Here we compare 14 crystals that contain indium. We calculate their density, longitudinal speed of sound and bulk modulus with PBEsol, using the unnamed plane-wave code.

<table>
<tr><th>crystal</th><th>structure</th><th>density (g/cm³)</th><th>longitudinal speed of sound (km/s)</th><th>bulk modulus (GPa)</th></tr>
<tr><td>AlInIr6</td><td>P4/mmm</td><td>18.42</td><td>4.8</td><td>290.68</td></tr>
<tr><td>InAu2Sn</td><td>P-6m2</td><td>11.83</td><td>3.2</td><td>91.96</td></tr>
<tr><td>InAg5</td><td>P-62m</td><td>10.45</td><td>3.7</td><td>109.82</td></tr>
<tr><td>In4Bi3As</td><td>P-43m</td><td>6.83</td><td>3.0</td><td>39.44</td></tr>
<tr><td>Y3InN</td><td>Pm-3m</td><td>6.09</td><td>5.6</td><td>94.34</td></tr>
<tr><td>Sc2InN3</td><td>I4/mmm</td><td>5.86</td><td>8.0</td><td>199.46</td></tr>
<tr><td>Ba3InO</td><td>Pm-3m</td><td>5.67</td><td>3.2</td><td>36.36</td></tr>
<tr><td>In2SbAs</td><td>Pmm2</td><td>5.66</td><td>3.7</td><td>48.20</td></tr>
<tr><td>Ga2In5Sb7</td><td>R3m</td><td>5.64</td><td>3.6</td><td>44.27</td></tr>
<tr><td>InAs</td><td>zinc blende</td><td>5.59</td><td>4.0</td><td>55.63</td></tr>
<tr><td>GaIn6As7</td><td>R3</td><td>5.57</td><td>4.1</td><td>57.23</td></tr>
<tr><td>In6SbAsP4</td><td>C222</td><td>5.13</td><td>4.3</td><td>59.15</td></tr>
<tr><td>Sc4AlInN6</td><td>Cmmm</td><td>5.10</td><td>8.9</td><td>209.16</td></tr>
<tr><td>GaIn6P7</td><td>R3</td><td>4.71</td><td>4.9</td><td>69.03</td></tr>
</table>

Sc4AlInN6 has the highest longitudinal speed of sound in the table, 8.9 km/s, and In4Bi3As has the lowest longitudinal speed of sound, 3.0 km/s. The bulk modulus and the longitudinal speed of sound mostly go up together in this table. InAu2Sn and InAs break the tendency. The bulk modulus is higher for InAu2Sn (91.96 GPa, against 55.63 GPa), while the longitudinal speed of sound is lower for InAu2Sn (3.2 km/s, against 4.0 km/s). Splitting the table, we find a mean longitudinal speed of sound of 7.5 km/s among the 3 crystals that contain nitrogen and 3.9 km/s among the remaining ones.